Calculations with rVV10 in the unnamed plane-wave code gave the lattice parameter c, lattice parameter b and band gap of 7 crystals of space group Amm2 that contain sulfur. The table below shows the results.

| crystal | c (Å) | b (Å) | band gap (eV) |
|---|---|---|---|
| Hg2SeS | 13.453 | 3.78 | 0.00 |
| Cd2SeS | 12.697 | 3.88 | 0.00 |
| Ge2SeS | 11.293 | 4.02 | 0.71 |
| PbSnS2 | 11.806 | 4.17 | 0.69 |
| Sn2SeS | 11.865 | 4.24 | 0.45 |
| Pb2SeS | 12.013 | 4.27 | 0.68 |
| WMoS6 | 18.032 | 4.38 | 0.00 |

The series Ge2SeS 0.71 eV, Sn2SeS 0.45 eV, Pb2SeS 0.68 eV shows no steady trend in the band gap. The table shows a tendency. The larger the band gap, the smaller the lattice parameter c, in most cases. The tendency does not hold for Pb2SeS and Sn2SeS. The band gap of Pb2SeS is larger: 0.68 eV against 0.45 eV. But its lattice parameter c is larger: 12.013 Å against 11.865 Å.